The following table gives the ionisation energy, band gap and electron affinity of 8 films with (110) faces, as calculated in Quantum ESPRESSO 7.5 with PBE. The crystal structures had been relaxed with PBEsol before these calculations were run.

```json
[
  {"crystal": "Ba2PtH6(110)", "crystal structure": "Cmce", "film": "5.4 Å", "ionisation energy (eV)": 3.68, "band gap (eV)": 2.06, "electron affinity (eV)": 1.62},
  {"crystal": "GaP(110)", "crystal structure": "zinc blende", "film": "11.6 Å", "ionisation energy (eV)": 5.31, "band gap (eV)": 1.12, "electron affinity (eV)": 4.18},
  {"crystal": "GaAs(110)", "crystal structure": "zinc blende", "film": "4.0 Å", "ionisation energy (eV)": 5.19, "band gap (eV)": 1.52, "electron affinity (eV)": 3.67},
  {"crystal": "AlAs(110)", "crystal structure": "–", "film": "14 Å, As at the surface", "ionisation energy (eV)": 5.32, "band gap (eV)": 0.82, "electron affinity (eV)": 4.51},
  {"crystal": "BaO(110)", "crystal structure": "rock salt", "film": "7.8 Å", "ionisation energy (eV)": 2.73, "band gap (eV)": 1.60, "electron affinity (eV)": 1.13},
  {"crystal": "InN(110)", "crystal structure": "zinc blende", "film": "10.6 Å", "ionisation energy (eV)": 5.21, "band gap (eV)": 0.43, "electron affinity (eV)": 4.78},
  {"crystal": "Si(110)", "crystal structure": "diamond", "film": "3.8 Å, H-capped", "ionisation energy (eV)": 5.11, "band gap (eV)": 2.14, "electron affinity (eV)": 2.97},
  {"crystal": "CdS(110)", "crystal structure": "–", "film": "10 Å, S at the surface", "ionisation energy (eV)": 5.93, "band gap (eV)": 1.60, "electron affinity (eV)": 4.33}
]
```

Of the crystals in the table, Si(110) has the largest band gap, at 2.14 eV, and InN(110) has the smallest, at 0.43 eV. The band gap and the electron affinity mostly move in opposite directions. A crystal with a larger band gap usually has a smaller electron affinity. Compare Si(110) and BaO(110): the band gap is larger for Si(110) (2.14 eV as opposed to 1.60 eV), yet the electron affinity of Si(110) is larger, at 2.97 eV against 1.13 eV.